This table covers mean nearest-neighbour distance and formation energy for 10 crystals of two elements. The numbers come from calculations. They were run in the unnamed plane-wave code with HSE06. The atomic mass column needs no calculation. The formula fixes it.

| crystal | structure | mean nearest-neighbour distance (Å) | mean atomic mass (u) | formation energy (eV/atom) |
|---|---|---|---|---|
| Al3Ir2 | P-3m1 | 2.50 | 93.08 | −0.91 |
| TiPt8 | I4/mmm | 2.72 | 178.72 | −0.54 |
| NbAl3 | I4/mmm | 2.71 | 43.46 | −0.52 |
| TiIr7 | Fm-3m | 2.71 | 174.18 | −0.42 |
| CoPt3 | Cu3Au type | 2.74 | 161.04 | −0.39 |
| VGa | Cmcm | 2.54 | 60.33 | −0.21 |
| Cu5Pt3 | R-3m | 2.65 | 112.87 | −0.19 |
| Al8Co | I4/mmm | 2.66 | 30.53 | −0.01 |
| Bi7Sb | R3m | 3.02 | 198.08 | 0.00 |
| NbCr2 | cubic Laves | 2.57 | 65.63 | 0.69 |

There is no clear trend between the formation energy and the mean atomic mass. High and low values are mixed. The top value of the formation energy belongs to NbCr2: 0.69 eV/atom. The bottom value belongs to Al3Ir2: −0.91 eV/atom.